This table holds calculated density of states near the Fermi level, distance to the site's neighbours and change in volume per atom for 11 point defects in crystals that contain zirconium. The method was PBEsol, run in CP2K 2026.2.

| crystal | crystal structure | defect | DOS within 0.4 eV of the Fermi level (states/eV per atom) | mean distance to neighbours (Å) | change in volume (%) |
|---|---|---|---|---|---|
| Zr2Ni | I4/mcm | 25% Ag | 1.155 | 2.7957 | 4.3 |
| YZrHf2 | Pmm2 | 25% W | 1.142 | 3.1513 | -4.2 |
| ZrAlCu | Imma | 25% Hf | 0.921 | 3.0391 | -0.5 |
| ZrMo2 | cubic Laves | 25% Nb | 0.756 | 2.7033 | 2.3 |
| ZrTiNO | R3m | 14.3% Nb | 0.383 | 2.2519 | 0.7 |
| ZrTiSi2Ge2 | P2 | 16.7% Hf | 0.354 | 2.8396 | 0.9 |
| Zr3HfN4 | Cmmm | 25% P | 0.314 | 2.5103 | 13.1 |
| ZrHfSbAs | P6_3mc | Ta-doped, cell of 32 atoms | 0.287 | 2.7662 | -0.8 |
| ZrCuSiAs | P4/nmm | 12.5% Ni | 0.255 | 2.6607 | -0.8 |
| ZrHfN2 | P3m1 | 25% Ta | 0.250 | 2.2148 | -1.9 |
| ZrHf2C2N | P3m1 | 25% Sn, +2.4% biaxial strain in the (0001) plane | 0.220 | 2.4278 | 1.1 |

Compare the density of states near the Fermi level with the distance to the site's neighbours. In most cases the crystal whose density of states near the Fermi level is higher also has the larger distance to the site's neighbours. ZrTiNO with 14.3% Nb and Ta-doped ZrHfSbAs break the pattern. With 0.383 states/eV per atom against 0.287 states/eV per atom, ZrTiNO with 14.3% Nb has the higher density of states near the Fermi level. Its distance to the site's neighbours of 2.2519 Å is smaller than the 2.7662 Å of Ta-doped ZrHfSbAs. Likewise, compare Zr2Ni with 25% Ag with ZrAlCu with 25% Hf. With 1.155 states/eV per atom, Zr2Ni with 25% Ag has the higher density of states near the Fermi level, while ZrAlCu with 25% Hf has 0.921 states/eV per atom. Still, the distance to the site's neighbours of Zr2Ni with 25% Ag is smaller: 2.7957 Å, whereas ZrAlCu with 25% Hf has 3.0391 Å.